## Computed lattice parameter b and lattice parameter c of crystals of space group Pmmm that contain oxygen

Listed below are the lattice parameter b and lattice parameter c of 8 crystals of space group Pmmm that contain oxygen. The values were calculated with UPET at the PET-OMat-S+D3(BJ) level.

\begin{tabular}{lrr}
\hline
crystal & b (Å) & c (Å) \\
\hline
ZrSi3O8 & 6.247 & 6.3136 \\
GeSn3O8 & 6.653 & 6.7145 \\
SiGeSn2O8 & 6.447 & 6.5743 \\
ZrTi3O8 & 6.611 & 6.6333 \\
ZrGe3O8 & 6.469 & 6.5351 \\
Mg3ZnO4 & 4.232 & 5.9874 \\
BaSrZrHfO6 & 5.890 & 5.8904 \\
BaSrTiSnO6 & 5.703 & 5.7229 \\
\hline
\end{tabular}

With 6.653 Å, the lattice parameter b of GeSn3O8 is the largest in the set. The smallest lattice parameter b, 4.232 Å, is calculated for Mg3ZnO4. As a general tendency, crystals whose lattice parameter b is larger also have a larger lattice parameter c. An exception is provided by ZrGe3O8 and SiGeSn2O8: ZrGe3O8 has the larger lattice parameter b (6.469 Å against 6.447 Å), yet its lattice parameter c is smaller (6.5351 Å against 6.5743 Å). A mean lattice parameter b of 6.523 Å is found for the 3 crystals that contain germanium, and of 5.737 Å for the others.